Crystals of space group P6_3/mmc: mean nearest-neighbour distance, minimum optical phonon frequency and maximum zone-centre phonon frequency without LO shift

For 16 crystals of space group P6_3/mmc I calculated the mean nearest-neighbour distance, minimum optical phonon frequency and maximum zone-centre phonon frequency without LO shift with r2SCAN, using VASP, and collected the results below. The mean atomic mass column isn't a calculated result. It follows directly from the formula.

| crystal | mean nearest-neighbour distance (Å) | min. optical phonon at Γ (cm⁻¹) | mean atomic mass (u) | max. phonon at Γ, no LO shift (cm⁻¹) |
|---|---|---|---|---|
| Ru | 2.6669 | 107 | 101.1 | 229.73 |
| K3Bi | 3.6072 | 29 | 81.6 | 128.17 |
| MnPbO3 | 2.0701 | -77 | 62.0 | 691.62 |
| ReP2 | 2.3910 | 78 | 82.7 | 408.00 |
| SrIn2As2 | 2.8097 | 33 | 93.4 | 208.07 |
| ScAl3C3 | 2.0605 | 59 | 23.1 | 836.52 |
| Nb2PbC | 2.4189 | 51 | 101.3 | 618.07 |
| BaO | 2.6195 | 76 | 76.7 | 253.07 |
| Nb2SnC | 2.3960 | 76 | 79.1 | 621.17 |
| Nb2GeC | 2.3373 | 105 | 67.6 | 599.99 |
| ZrBeSi | 2.3722 | 183 | 42.8 | 676.26 |
| CaAgAs | 2.7934 | -27 | 74.3 | 235.69 |
| Rb3Sb | 3.7132 | 31 | 94.5 | 93.25 |
| RbVCl3 | 2.6951 | 24 | 48.6 | 334.09 |
| SrAl2As2 | 2.6576 | 48 | 58.3 | 422.82 |
| Cu | 2.5255 | 77 | 63.5 | 253.69 |

Mean nearest-neighbour distance and maximum zone-centre phonon frequency without LO shift tend to move in opposite directions here. The crystals with a larger mean nearest-neighbour distance mostly show a lower maximum zone-centre phonon frequency without LO shift. This does not hold for Nb2PbC and ReP2, though: the mean nearest-neighbour distance of Nb2PbC is larger (2.4189 Å compared with 2.3910 Å), yet its maximum zone-centre phonon frequency without LO shift is higher than that of ReP2 (618.07 cm⁻¹ compared with 408.00 cm⁻¹). The same thing happens with Nb2SnC and Nb2GeC. With 2.3960 Å, Nb2SnC has the larger mean nearest-neighbour distance (against 2.3373 Å for Nb2GeC), but its maximum zone-centre phonon frequency without LO shift is higher: 621.17 cm⁻¹ against 599.99 cm⁻¹. Averaged over the 4 crystals that contain carbon, the maximum zone-centre phonon frequency without LO shift is 668.94 cm⁻¹. For the rest it is 327.87 cm⁻¹. The maximum zone-centre phonon frequency without LO shift runs from 93.25 cm⁻¹ for Rb3Sb up to 836.52 cm⁻¹ for ScAl3C3.

Phonon frequencies are listed below. The negative ones are imaginary frequencies, which means this form of the structure is not stable.